### Comparing ionisation energy, electron affinity and minimum direct gap in films that contain oxygen

What the table holds is the ionisation energy, electron affinity and minimum direct gap of 9 films that contain oxygen, and every value comes from an r2SCAN calculation run in VASP 6.6.1. Just so it's clear where the structures come from, they had been relaxed with PBE beforehand, not with the method used for these values.

```
crystal,crystal structure,film,ionisation energy (eV),electron affinity (eV),minimum direct gap (eV)
LiCoO2(11-20),R-3m,8.5 Å,4.7,4.43,0.34
AlAgO2(11-20),R-3m,8.7 Å,5.4,3.66,1.77
NaSbO3(10-11),R-3,9.0 Å,6.6,4.26,2.34
Sr2MgWO6(100),I4/m,5.6 Å,5.1,2.06,3.01
Li2AlGaO4(010),C2/m,7.2 Å,6.1,3.04,3.09
Li2ZrO3(010),C2/c,9.1 Å,5.7,2.15,3.64
MgO(0001),P6_3/mmc,6.3 Å,5.8,1.94,4.13
SiO2(0001),P3_221,14.7 Å,8.8,4.59,4.22
ZrO2(100),P4_2/mnm,9.8 Å,7.9,3.52,4.40
```

- Broadly, crystals with a larger minimum direct gap also have a higher ionisation energy, though not every pair follows this.
- Not every pair fits. With 3.64 eV, Li2ZrO3(010) has a larger minimum direct gap than NaSbO3(10-11) (2.34 eV), and still its ionisation energy of 5.7 eV is lower than that of NaSbO3(10-11), 6.6 eV.
- If we look down the minimum direct gap column, ZrO2(100) has the largest minimum direct gap, 4.40 eV, while LiCoO2(11-20) has the smallest minimum direct gap, 0.34 eV.